This entry lists 6 crystals of space group Cmcm together with their Poisson's ratio, Young's modulus and density, which I obtained from PBE+D3(BJ) calculations in the unnamed code.

| crystal | Poisson's ratio | Young's modulus (GPa) | density (g/cm³) |
|---|---|---|---|
| AuO2 | 0.245 | 57 | 9.0 |
| PbGeO3 | 0.253 | 162 | 8.8 |
| SiPbO3 | 0.254 | 192 | 8.4 |
| SnPbO3 | 0.286 | 120 | 8.7 |
| HfTe5 | 0.301 | 32 | 7.0 |
| ZrTe5 | 0.307 | 31 | 6.3 |

Where the density is higher, the Poisson's ratio tends to be lower, with some exceptions. Compare SnPbO3 with SiPbO3: the first has the higher density (8.7 g/cm³ against 8.4 g/cm³) and still the higher Poisson's ratio (0.286 against 0.254). In this set the density is lowest for ZrTe5 (6.3 g/cm³) and highest for AuO2 (9.0 g/cm³). The 3 crystals that contain lead have a mean density of 8.6 g/cm³, the others one of 7.4 g/cm³.